Entries: 8 bismuth vacancies in crystals that contain bismuth. For each, maximum atomic spin moment and maximum shift of a host atom as calculated with PBEsol (unnamed code).

```
crystal	crystal structure	defect	max. spin moment of an atom (μB)	max. shift of a host atom (Å)
CaCdBi4O12	Pm	Bi vacancy (site 1 of 2), cell of 35 atoms	0.615	0.85
GeBi2O5	Cmc2_1	Bi vacancy, cell of 31 atoms	0.133	0.79
LaFeBi2O6	R3	Bi vacancy (3-fold site), cell of 29 atoms	3.701	0.53
LiBiO3	R-3	Bi vacancy, cell of 39 atoms	0.606	0.52
BiFeO3	R3c	Bi vacancy, cell of 39 atoms	3.348	0.44
NaTi2BiO6	R3	Bi vacancy, cell of 39 atoms	0.174	0.37
TiNiBi2Se6	R3	Bi vacancy (site 2 of 2), cell of 29 atoms	0.907	0.36
Na3Bi	Fm-3m	Bi vacancy, cell of 31 atoms	0.025	0.21
```

Checked maximum shift of a host atom against maximum atomic spin moment: no clear connection in these data. Range of maximum atomic spin moment: from 0.025 μB for the Bi vacancy in Na3Bi to 3.701 μB for the Bi vacancy in LaFeBi2O6. The Bi vacancy in LaFeBi2O6 and the Bi vacancy in LiBiO3: nearly equal maximum shift of a host atom (0.53 Å, 0.52 Å), clearly different maximum atomic spin moment (3.701 μB, 0.606 μB).